# Static permittivity, band gap and refractive index results for crystals that contain oxygen

For 6 crystals that contain oxygen, the static permittivity, band gap and refractive index were calculated at the PBEsol level in the unnamed code. The results are tabulated below.

| crystal | structure | static relative permittivity | band gap (eV) | long-wavelength refractive index |
|---|---|---|---|---|
| Li2O | antifluorite | 7.5 | 4.9 | 1.72 |
| SrAs2O6 | P-31m | 10.3 | 3.6 | 1.88 |
| SrMg2O3 | Immm | 16.8 | 3.3 | 1.89 |
| LaLuO3 | P-6m2 | 14.2 | 1.8 | 1.93 |
| CaO | rock salt | 15.7 | 3.5 | 1.96 |
| Sr2ZnWO6 | I4/m | 30.4 | 3.0 | 2.20 |

A larger band gap mostly went together with a lower refractive index. Against the tendency, CaO shows a larger band gap than SrMg2O3 (3.5 eV vs. 3.3 eV), while its refractive index is higher (1.96 vs. 1.89). The band gap was largest for Li2O (4.9 eV) and smallest for LaLuO3 (1.8 eV).